**Crystals that contain zinc: calculated volume per atom and density of states near the Fermi level**

Using optB88-vdW in VASP 6.6.1, we calculated the volume per atom and density of states near the Fermi level of 7 crystals that contain zinc, which the table below summarizes. The mean atomic mass is not a calculated result but follows directly from the chemical formula.

<table>
<tr><th>crystal</th><th>structure</th><th>volume per atom (Å³)</th><th>mean atomic mass (u)</th><th>DOS within 0.2 eV of the Fermi level (states/eV per atom)</th></tr>
<tr><td>ZnTlAsSe</td><td>R3m</td><td>27.875</td><td>105.9</td><td>0.04</td></tr>
<tr><td>ZnAgSi</td><td>P-6m2</td><td>17.272</td><td>67.1</td><td>0.23</td></tr>
<tr><td>SrZnCuGe2</td><td>I-4m2</td><td>19.658</td><td>72.4</td><td>0.24</td></tr>
<tr><td>ZnSnB4</td><td>Pmmm</td><td>10.985</td><td>37.9</td><td>0.25</td></tr>
<tr><td>Zn2N</td><td>R-3m</td><td>12.584</td><td>48.3</td><td>0.29</td></tr>
<tr><td>ZnPtGe2</td><td>P-3m1</td><td>18.750</td><td>101.4</td><td>0.42</td></tr>
<tr><td>ZnNi3</td><td>Cu3Au type</td><td>11.409</td><td>60.4</td><td>1.03</td></tr>
</table>

A higher mean atomic mass is, in most cases, accompanied by a larger volume per atom. The trend does not hold for ZnPtGe2 and SrZnCuGe2. Although the mean atomic mass of ZnPtGe2 is higher (101.4 u compared with 72.4 u), its volume per atom is smaller, at 18.750 Å³ against 19.658 Å³. Of the crystals in the table, ZnTlAsSe has the largest volume per atom (27.875 Å³) and ZnSnB4 the smallest volume per atom (10.985 Å³).